This table gives the substitution energy and density of states near the Fermi level of 11 silver-doped crystals as calculated with r2SCAN in the unnamed code.

| crystal | crystal structure | defect | substitution energy (eV) | DOS within 0.4 eV of the Fermi level (states/eV per atom) |
|---|---|---|---|---|
| InPd | CsCl type | Ag-doped, cell of 32 atoms | 0.30 | 0.313 |
| Al2Ir | P4/mmm | Ag-doped, cell of 24 atoms | 3.20 | 0.324 |
| TiReSi | P-62m | Ag-doped, cell of 27 atoms | 2.15 | 0.314 |
| MnAl2FeRh4 | P4/mmm | Ag-doped, cell of 32 atoms | 2.17 | 0.255 |
| TiAu2 | I4/mmm | Ag-doped, cell of 27 atoms | 0.66 | 0.511 |
| In3Pd2 | P-3m1 | Ag-doped, cell of 30 atoms | 1.25 | 0.255 |
| Ba3Zn2Au2P4 | P-3m1 | Ag-doped, cell of 44 atoms | 0.38 | 0.083 |
| AlPt3 | P4/mbm | Ag-doped, cell of 32 atoms | 0.68 | 0.469 |
| RuO2 | P4_2/mnm | Ag-doped, cell of 24 atoms | 2.96 | 0.520 |
| Ta3Au | Pm-3n | Ag-doped, cell of 32 atoms | 1.26 | 1.071 |
| WSi2 | I4/mmm | Ag-doped, cell of 27 atoms | 3.16 | 0.279 |

The substitution energy spans from 0.30 eV for Ag-doped InPd to 3.20 eV for Ag-doped Al2Ir. Between the substitution energy and the density of states near the Fermi level, no consistent trend can be seen here.

For the 3 crystals that contain gold, the substitution energy averages 0.77 eV. The others average 1.98 eV. Ag-doped In3Pd2 and Ag-doped Ta3Au have nearly the same substitution energy, 1.25 eV and 1.26 eV, but clearly different density of states near the Fermi level: 0.255 states/eV per atom against 1.071 states/eV per atom. Each defect is taken as neutral, and any atom added or removed is exchanged with the pure element.